## Densities of crystals of four elements

I ran 9 crystals of four elements through VASP 6.6.1 at the rev-vdW-DF2 level. The table gives their densities. The mean atomic mass isn't a calculated result. It follows from the formula.

| crystal | density (g/cm³) | mean atomic mass (u) |
|---|---|---|
| Al2B4Sb3N3 (P3m1) | 5.07 | 42.0 |
| TaSi4Ge2C3 (R3m) | 5.64 | 47.5 |
| NbFeSn2O6 (Pmm2) | 5.81 | 48.2 |
| NbSiSnC (Pmm2) | 6.16 | 62.9 |
| TaAlPb2O6 (P4/mmm) | 9.65 | 71.8 |
| GeSn4Se8S2 (P3m1) | 5.54 | 82.9 |
| NbWTeS3 (P3m1) | 6.86 | 83.4 |
| Ge2SnSb2Te6 (R3m) | 6.22 | 115.7 |
| BiSbTe2Se (Pm) | 6.90 | 133.0 |

- Al2B4Sb3N3 has the lowest density here, 5.07 g/cm³. At the other end is TaAlPb2O6, with 9.65 g/cm³.
- There is a rough trend. A higher density mostly comes with a higher mean atomic mass.
- Compare TaAlPb2O6 with Ge2SnSb2Te6. TaAlPb2O6 has a higher density (9.65 g/cm³ against 6.22 g/cm³). Its mean atomic mass, though, is lower: 71.8 u against 115.7 u.
- Volume per atom explains why Ge2SnSb2Te6 is the less dense one. It is 30.879 Å³ for Ge2SnSb2Te6 and 12.359 Å³ for TaAlPb2O6. This outweighs the heavier atoms of Ge2SnSb2Te6.
- A similar density doesn't mean a similar mean atomic mass. NbWTeS3 has 6.86 g/cm³ and BiSbTe2Se has 6.90 g/cm³, yet their mean atomic masses are 83.4 u and 133.0 u.

Not all of these crystals may be possible to make. The calculations do not show that, and some exist only on paper.